A table of effective electron mass and band gap for crystals of four elements

This table gives calculated effective electron mass and band gap for 10 crystals of four elements. The calculations used TPSS and were run in VASP. The geometries used here had been relaxed with PBEsol first. The mean atomic mass is not a calculated result. It follows from the formula.

```
crystal            mean atomic mass (u)  electron mass (mₑ)  band gap (eV)
TaNbBi2O8 (Pm)                     68.3                1.10          2.123
Ba2TaAlO6 (Fm-3m)                  57.9                0.82          3.686
Sc2AlBiO6 (P-6m2)                  42.2                0.66          1.878
TaNbAg2O6 (R3)                     58.6                0.59          1.659
Ba2SrZr3O9 (Cmmm)                  52.0                0.49          3.377
KLiTa2O6 (R32)                     50.4                0.48          2.649
BaNi2Sb2O8 (R-3)                   48.2                0.37          0.479
Al3GaIn2P6 (P31m)                  47.2                0.33          1.622
Y3Sc2InN6 (Cm)                     46.3                0.24          0.485
ZnGa4CdO8 (F-43m)                  41.8                0.22          2.112
```

By effective electron mass, TaNbBi2O8 comes out on top with 1.10 mₑ and ZnGa4CdO8 at the bottom with 0.22 mₑ. Ordering the crystals by rising mean atomic mass puts them roughly in order of rising effective electron mass too. The tendency does not hold for KLiTa2O6 and Sc2AlBiO6. With 50.4 u, KLiTa2O6 has a higher mean atomic mass than Sc2AlBiO6 (42.2 u), while its effective electron mass, 0.48 mₑ, is smaller than that of Sc2AlBiO6 (0.66 mₑ). Averaged over the 4 crystals that contain tantalum, the effective electron mass is 0.75 mₑ. For the others it is 0.39 mₑ. These calculations do not show whether all of these crystals can be made. Some of them exist only on paper.